Calculated minimum optical phonon frequency, mean nearest-neighbour distance and c-axis lattice thermal conductivity at 300 K of crystals of space group P-3m1

The table lists 6 crystals of space group P-3m1 with their minimum optical phonon frequency, mean nearest-neighbour distance and c-axis lattice thermal conductivity at 300 K, all calculated with PBEsol in Quantum ESPRESSO 7.5.

| crystal | min. optical phonon at Γ (cm⁻¹) | mean nearest-neighbour distance (Å) | c-axis lattice thermal conductivity at 300 K (W/(m K)) |
|---|---|---|---|
| Li6NCl3 | 86 | 2.249 | 1.7 |
| MgBe2N2 | 323 | 1.851 | 27.4 |
| Hf2SN2 | 120 | 2.242 | 8.1 |
| Al2InN3 | 155 | 2.097 | 11.8 |
| Sc2GaN3 | 119 | 2.183 | 7.9 |
| CaZn2As2 | 67 | 2.595 | 3.1 |

On the whole, the c-axis lattice thermal conductivity at 300 K rises with the minimum optical phonon frequency: where the minimum optical phonon frequency is higher, the c-axis lattice thermal conductivity at 300 K tends to be higher too. This does not hold for Li6NCl3 against CaZn2As2. With 86 cm⁻¹ its minimum optical phonon frequency is higher than the 67 cm⁻¹ of CaZn2As2, but its c-axis lattice thermal conductivity at 300 K is lower: 1.7 W/(m K) compared with 3.1 W/(m K). The minimum optical phonon frequency ranges from 67 cm⁻¹ for CaZn2As2 up to 323 cm⁻¹ for MgBe2N2.